Results for films that contain titanium: density of states near the Fermi level and work function

We calculated density of states near the Fermi level and work function for 10 films that contain titanium with PBE. The unnamed code was used for all runs. The results are listed below.

```
crystal              crystal structure                     film  DOS within 0.2 eV of the Fermi level (states/eV per atom)  work function (eV)
TiH2(110)                     fluorite                    4.7 Å                                                        0.6                3.27
TiTa3(110)                       Fm-3m                    9.3 Å                                                        1.6                4.67
HfTiSi4(010)                      Amm2                    7.2 Å                                                        0.7                4.50
TiCo3Ir3Si3Ge2(100)                  –  14 Å, Ti at the surface                                                        0.5                3.91
HfTi3CN3(11-20)                    R3m                    6.2 Å                                                        0.5                3.42
Ti2BC(100)                           –   9 Å, Ti at the surface                                                        0.4                3.15
TiZn2Ni2Au(110)                   P4mm                    6.3 Å                                                        0.7                4.52
Ti2O(10-11)                  CdI2 type                   11.4 Å                                                        0.6                3.47
ZrTi2C3(10-10)                   P-3m1                    5.5 Å                                                        0.8                4.13
TiRuO4(100)                    P-42_1m                    7.0 Å                                                        0.8                6.33
```

TiRuO4(100) has the largest work function in the table, at 6.33 eV. Ti2BC(100) has the smallest, at 3.15 eV. Where the density of states near the Fermi level is higher, the work function is mostly larger too. The tendency does not hold for TiH2(110) and TiCo3Ir3Si3Ge2(100). Here TiH2(110) has the higher density of states near the Fermi level, 0.6 states/eV per atom against 0.5 states/eV per atom, but a smaller work function, 3.27 eV against 3.91 eV. ZrTi2C3(10-10) is another exception. It has the higher density of states near the Fermi level (0.8 states/eV per atom against 0.7 states/eV per atom for TiZn2Ni2Au(110)), but its work function is smaller: 4.13 eV against 4.52 eV. Averaged over the 3 crystals that contain carbon, the work function is 3.57 eV. Over the remaining crystals it is 4.38 eV.